**Films that contain mercury: band gap, electron affinity and surface energy**

This table summarises the band gap, electron affinity and surface energy of 14 films that contain mercury. The values are not measured but were calculated with LDA in Quantum ESPRESSO.

```
crystal	crystal structure	film	band gap (eV)	electron affinity (eV)	surface energy (J/m²)
ZnCd2Hg3Te6(010)	Cm	20.2 Å	0.51	4.6	0.274
Hg3TeS2(11-20)	P3m1	6.4 Å	0.72	4.7	0.277
Zn3Hg2Te4Se(010)	Imm2	8.7 Å	0.78	4.3	0.343
ZnHg4Te5(100)	Imm2	6.7 Å	0.86	4.2	0.299
Hg2TeSe(11-20)	P3m1	6.6 Å	0.99	4.5	0.230
HgZnTe2(11-20)	R3m	6.6 Å	1.03	4.2	0.326
Hg2AsI(11-20)	R3m	8.9 Å	1.06	4.3	0.179
ZnHgF4(100)	Cmmm	14.0 Å	1.26	6.9	0.445
HgCdTe2(11-20)	P3m1	6.8 Å	1.37	4.1	0.280
Mg2CdHg2Te3S2(010)	Cm	6.5 Å	1.57	4.1	0.393
ZnHgTeSe(11-20)	R3m	4.2 Å	1.72	3.8	0.219
CdHgSeS(11-20)	P3m1	4.2 Å	1.73	4.2	0.317
MgHgSe2(11-20)	P3m1	4.3 Å	2.07	4.0	0.359
CdHgAsI(11-20)	R3m	4.4 Å	2.26	3.5	0.181
```

The table shows a broad inverse tendency: where the electron affinity is larger, the band gap is usually smaller. ZnHgF4(100) departs from this trend. Its electron affinity is larger than that of Zn3Hg2Te4Se(010) (6.9 eV against 4.3 eV), yet its band gap is larger (1.26 eV against 0.78 eV). At the extremes of the table are ZnHgF4(100), whose electron affinity of 6.9 eV is the largest electron affinity listed, and CdHgAsI(11-20), whose electron affinity of 3.5 eV is the smallest electron affinity.